We calculate the change in volume per atom, density of states near the Fermi level and distance to the site's neighbours of 11 point defects in crystals that contain nitrogen with PBE in VASP 6.6.1, and the following table reports the results.

```
crystal   crystal structure                                          defect  change in volume (%)  DOS within 0.4 eV of the Fermi level (states/eV per atom)  mean distance to neighbours (Å)
ZrN                  I4/mmm  12.5% C, −3% biaxial strain in the (001) plane                   0.5                                                      0.300                            2.250
NbMoCN                 P3m1                       O-doped, cell of 32 atoms                   0.5                                                      0.410                            2.294
Zr2HfN3               P-3m1                      Nb-doped, cell of 24 atoms                  -0.6                                                      0.326                            2.285
CrFeN2                 P3m1                                           25% S                   9.4                                                      0.697                            2.216
Al3PN2                 P3m1                                        8.33% Cd                   0.8                                                      0.140                            2.187
Zr2Hf5N7               R-3m                                          20% Pb                  13.9                                                      0.215                            3.119
Ti3Cr2N5               R-3m                                           20% C                   1.3                                                      0.434                            2.128
Hf3N2                  R-3m                      Zr-doped, cell of 35 atoms                   0.2                                                      0.372                            2.319
Ti2CN                  R-3m                                        7.14% Zr                   2.2                                                      0.323                            2.223
MoN                P6_3/mmc                                        6.25% Sb                   2.8                                                      0.436                            2.400
Ta2WMoN4              P-6m2                      Hf-doped, cell of 32 atoms                   0.8                                                      0.314                            2.210
```

Among these crystals, Zr2Hf5N7 with 20% Pb has the largest distance to the site's neighbours, 3.119 Å, and Ti3Cr2N5 with 20% C the smallest, 2.128 Å. We find no clear connection between the distance to the site's neighbours and the density of states near the Fermi level of these crystals. A near match in distance to the site's neighbours between ZrN with 12.5% C (2.250 Å) and CrFeN2 with 25% S (2.216 Å) does not carry over to the density of states near the Fermi level, which is 0.300 states/eV per atom for the one and 0.697 states/eV per atom for the other. The mean distance to the site's neighbours is 2.574 Å among the 3 crystals that contain hafnium and 2.239 Å among the others.